Ionisation energy, minimum direct gap and electron affinity for a set of films that contain silicon

Here we look at 10 films that contain silicon. For each one, the ionisation energy, minimum direct gap and electron affinity were calculated with HSE03, using VASP 6.6.1. A separate method, PBE, was used to relax the crystal structures before these calculations were run.

| crystal | crystal structure | film | ionisation energy (eV) | minimum direct gap (eV) | electron affinity (eV) |
|---|---|---|---|---|---|
| SiO2(0001) | P3_121 | 7.4 Å | 9.5 | 4.882 | 4.7 |
| SiC2(11-20) | P3m1 | 5.9 Å | 5.4 | 0.953 | 4.6 |
| SiGeN2O(010) | Cm | 9.0 Å | 7.3 | 2.902 | 4.5 |
| SiGeO4(001) | P2/c | 4.7 Å | 9.0 | 5.173 | 3.9 |
| SiGe5(010) | Imm2 | 18.2 Å, H-capped | 4.6 | 1.314 | 3.7 |
| SiGe(010) | Imm2 | 17.8 Å, H-capped | 4.8 | 1.363 | 3.4 |
| TiSiC2(11-20) | R3m | 8.0 Å | 4.5 | 1.361 | 3.3 |
| SiGe2(100) | I-4m2 | 8.0 Å, H-capped | 4.9 | 1.723 | 3.1 |
| Si3Sn(11-20) | P3m1 | 8.1 Å, H-capped | 5.1 | 2.392 | 3.1 |
| HfSiC2(11-20) | P3m1 | 6.7 Å | 4.1 | 1.511 | 2.6 |

The electron affinity ranges from 2.6 eV for HfSiC2(11-20) up to 4.7 eV for SiO2(0001). There is a tendency here: the higher the ionisation energy, the larger the electron affinity. It does not hold for every pair. Not every pair follows this. The electron affinity of Si3Sn(11-20) (3.1 eV) is smaller than that of SiGe5(010) (3.7 eV), even though Si3Sn(11-20) has a higher ionisation energy, 5.1 eV against 4.6 eV.